The table below lists the mean nearest-neighbour distance and density of states near the Fermi level of 8 films with (110) faces, all calculated with PBEsol in Quantum ESPRESSO 7.5.

| crystal | crystal structure | film | mean nearest-neighbour distance (Å) | DOS within 0.2 eV of the Fermi level (states/eV per atom) |
|---|---|---|---|---|
| RuO2(110) | Pa-3 | 3.4 Å | 1.8780 | 0.829 |
| TiVN2(110) | P4/mmm | 8.3 Å | 2.0143 | 0.669 |
| NbC(110) | zinc blende | 6.8 Å | 2.0212 | 0.326 |
| YSc2N3(110) | I4/mmm | 9.3 Å | 2.2052 | 0.016 |
| AlIr(110) | – | 11 Å, Al at the surface | 2.5387 | 0.324 |
| TiNbRu2(110) | P4/mmm | 8.6 Å | 2.6021 | 0.763 |
| ReTe2(110) | Pa-3 | 4.6 Å | 2.6207 | 0.824 |
| ZrAuPd(110) | – | 10 Å, Pd at the surface | 2.7226 | 0.556 |

Within this set, the mean nearest-neighbour distance does not follow the density of states near the Fermi level in any obvious way. At the upper end of the range of density of states near the Fermi level lies RuO2(110) with 0.829 states/eV per atom, and at the lower end YSc2N3(110) with 0.016 states/eV per atom.